We have now calculated the band gap and lattice parameter a for 6 crystals of space group Fd-3m that contain aluminium, using PBEsol in SIESTA 5.4.2, and the results are collected in the table.

| crystal | band gap (eV) | a (Å) |
|---|---|---|
| LiAl | 0.000 | 6.337 |
| AlAg | 0.000 | 6.464 |
| AlTlO2 | 2.168 | 8.028 |
| KAlO2 | 2.924 | 8.036 |
| RbAlO2 | 3.335 | 8.074 |
| CsAlO2 | 4.322 | 8.143 |

Where the lattice parameter a is larger, the band gap is usually larger too. For KAlO2 2.924 eV, RbAlO2 3.335 eV, CsAlO2 4.322 eV, with one element swapped for the next one down the group, the band gap increases step by step.

The PBEsol band gaps should be read as on the small side, since they are usually below measured ones.